A table of maximum atomic spin moment, distance to the site's neighbours and change in volume per atom for cobalt-doped crystals

The table below lists the maximum atomic spin moment, distance to the site's neighbours and change in volume per atom of 10 cobalt-doped crystals, all calculated with PBEsol in VASP 6.6.1.

| crystal | crystal structure | defect | max. spin moment of an atom (μB) | mean distance to neighbours (Å) | change in volume (%) |
|---|---|---|---|---|---|
| Ir | fcc | Co-doped, cell of 27 atoms | 0.79 | 2.686 | -0.876 |
| MnAl2Cu | P4/mmm | Co-doped, cell of 32 atoms | 2.15 | 2.605 | -0.875 |
| FePO4 | P2_1/c | Co-doped, cell of 24 atoms | 4.00 | 1.935 | 0.013 |
| NiPd | R-3m | Co-doped, cell of 32 atoms | 2.00 | 2.610 | 0.035 |
| MnNiO3 | R-3 | Co-doped, cell of 40 atoms | 2.46 | 2.005 | 0.168 |
| CrInO3 | R3c | Co-doped, cell of 40 atoms | 2.79 | 1.960 | -0.986 |
| OsAs2 | Pnnm | Co-doped, +0.5% biaxial strain in the (010) plane, cell of 24 atoms | 0.65 | 2.412 | -0.621 |
| CuInS2 | I-42d | Co-doped, cell of 32 atoms | 1.64 | 2.208 | -0.137 |
| Rb3Au3Sb2 | R-3m | Co-doped, cell of 32 atoms | 1.68 | 2.508 | -0.481 |
| MgMn2O4 | Fddd | Co-doped, cell of 28 atoms | 3.48 | 1.901 | -1.929 |

If you sort the table by distance to the site's neighbours, you will find that a larger distance to the site's neighbours generally means a smaller maximum atomic spin moment. One exception is worth pointing out: Co-doped MnAl2Cu has a larger distance to the site's neighbours than Co-doped CuInS2 (2.605 Å against 2.208 Å), but its maximum atomic spin moment is larger, 2.15 μB compared with 1.64 μB. The 4 crystals that contain oxygen have a mean maximum atomic spin moment of 3.18 μB, while the rest average 1.48 μB. Of all the crystals in the table, Co-doped FePO4 has the largest maximum atomic spin moment, at 4.00 μB, and Co-doped OsAs2 the smallest maximum atomic spin moment, at 0.65 μB.